**A table of density and volume per atom for crystals of space group P-6m2**

Below are calculated values of the density and volume per atom for 8 crystals of space group P-6m2, obtained with r2SCAN in VASP. The mean atomic mass needs no calculation, as it follows from the formula alone.

| crystal | mean atomic mass (u) | density (g/cm³) | volume per atom (Å³) |
|---|---|---|---|
| Ti9Nb | 52 | 4.99 | 17.414 |
| ZrTi5 | 55 | 5.00 | 18.299 |
| HfRu5N6 | 64 | 7.88 | 13.492 |
| HfCo6Si3Ge3 | 64 | 8.72 | 12.224 |
| TaVCN | 64 | 9.23 | 11.604 |
| Zn7Ag | 71 | 8.11 | 14.477 |
| Co4WMo | 86 | 12.20 | 11.697 |
| HfWN2 | 98 | 14.87 | 10.894 |

Of all the crystals listed, ZrTi5 has the largest volume per atom (18.299 Å³) and HfWN2 the smallest (10.894 Å³). There is a general tendency for the density to be lower where the volume per atom is larger. ZrTi5 and Ti9Nb go against this tendency: with a volume per atom of 18.299 Å³, ZrTi5 exceeds Ti9Nb (17.414 Å³) in this respect, yet its density, 5.00 g/cm³, is higher than that of Ti9Nb, 4.99 g/cm³. Averaged over the 3 crystals that contain nitrogen, the volume per atom is 11.997 Å³, whereas the remaining crystals average 14.822 Å³.